Crystals that contain zinc: density and formation energy

Below are the density and formation energy of 8 crystals that contain zinc. All values come from MACE-MPA-0+D3(BJ) calculations run in MACE 0.3.16.

```
crystal,structure,density (g/cm³),formation energy (eV/atom)
MgZn5S6,P3m1,3.767,-0.9690
Zn2NCl,Pna2_1,4.446,-0.5578
ZnCdH4O4,P2/m,4.456,-1.2649
MgZn2Te3,P3m1,4.924,-0.5111
MgZnGa4O8,F-43m,5.572,-2.1856
ZnGeN2,Pna2_1,5.943,-0.3353
ZnSnO2,P2_1/m,6.197,-1.3785
ZnPbO3,C2/m,7.679,-1.2261
```

At 7.679 g/cm³, the density of ZnPbO3 is the highest in the table. The lowest is that of MgZn5S6, at 3.767 g/cm³. No clear connection between the density and the formation energy appears in these data. Averaged over the 4 crystals that contain oxygen, the density is 5.976 g/cm³. For the rest it is 4.770 g/cm³.